Calculations with LDA in VASP supply the change in volume per atom and maximum gap near the Fermi level of 13 germanium-doped crystals, and these values make up the table below.

```
crystal,crystal structure,defect,change in volume (%),max. gap near the Fermi level (eV)
GaAlN2,P3m1,"Ge-doped, cell of 36 atoms",1.11,2.860
Al2AsP,P3m1,"Ge-doped, cell of 32 atoms",0.90,1.322
In2O3,R-3c,"Ge-doped, cell of 40 atoms",-0.90,1.103
Al3AsP2,I-4m2,"Ge-doped, cell of 30 atoms",-0.20,1.320
SiO2,rutile,"Ge-doped, cell of 24 atoms",2.34,4.684
Al5Ga3N8,Cm,"Ge-doped, cell of 32 atoms",1.11,3.009
AlGa5AsP5,Pm,"Ge-doped, cell of 24 atoms",0.37,0.754
Al3Ga2Sb5,R3m,"Ge-doped, cell of 30 atoms",-1.50,0.500
AlInO3,R3c,"Ge-doped, cell of 40 atoms",-0.42,2.265
CsAlO2,Fd-3m,"Ge-doped, cell of 32 atoms",2.54,3.722
GaIn5P6,Pm,"Ge-doped, cell of 24 atoms",-0.69,0.307
Al3GaSb4,P-4m2,"Ge-doped, cell of 32 atoms",-1.38,0.751
GaAlAs2,R3m,"Ge-doped, cell of 28 atoms",0.23,0.712
```

The maximum gap near the Fermi level is largest for Ge-doped SiO2, which reaches 4.684 eV, and smallest for Ge-doped GaIn5P6, which has 0.307 eV. A larger maximum gap near the Fermi level is generally accompanied by a larger change in volume per atom in this table. The tendency does not hold in every case. Compare Ge-doped In2O3 and Ge-doped GaAlAs2: the former has the larger maximum gap near the Fermi level (1.103 eV against 0.712 eV), but its change in volume per atom is smaller (-0.90 % against 0.23 %). A further exception should be recorded. Of Ge-doped AlInO3 and Ge-doped AlGa5AsP5, it is Ge-doped AlInO3 that has the larger maximum gap near the Fermi level (2.265 eV, compared with 0.754 eV for Ge-doped AlGa5AsP5). Nevertheless, its change in volume per atom is smaller, with -0.42 % for Ge-doped AlInO3 and 0.37 % for Ge-doped AlGa5AsP5.